All density, formation energy and volume per atom values in the following table come from PBE calculations in Quantum ESPRESSO 7.5. The table covers 14 crystals of space group P-3m1.

\begin{tabular}{lrrr}
\hline
crystal & density (g/cm³) & formation energy (eV/atom) & volume per atom (Å³) \\
\hline
Ca4Nb2O9 & 3.752 & -2.8430 & 14.5 \\
LiTi2O3 & 4.405 & -2.5187 & 9.5 \\
ZrHfN2 & 10.359 & -1.7090 & 11.9 \\
TiNb5N6 & 7.792 & -1.1164 & 10.6 \\
Al3Pt2 & 9.612 & -0.9844 & 16.3 \\
HfCrN2 & 10.029 & -0.8675 & 10.7 \\
Ti4Ru2CN & 6.950 & -0.8405 & 12.5 \\
Cs2TiWI6 & 5.311 & -0.7656 & 39.4 \\
Nb2SiN3 & 7.199 & -0.6944 & 9.8 \\
NbMo5N6 & 8.932 & -0.5172 & 10.2 \\
NaCu4O4 & 4.885 & -0.5132 & 12.9 \\
Ni2HgSe3 & 7.786 & -0.2711 & 19.7 \\
MnPtS2 & 8.179 & -0.2188 & 15.9 \\
GaIn2N3 & 7.952 & 0.2563 & 11.9 \\
\hline
\end{tabular}

Formation energy does not follow volume per atom here in any way I can make out. A mean volume per atom of 11.1 Å³ holds for the 7 crystals that contain nitrogen, and one of 18.3 Å³ for all others.

With PBE, volumes usually come out slightly larger than measured, which makes the densities slightly too low.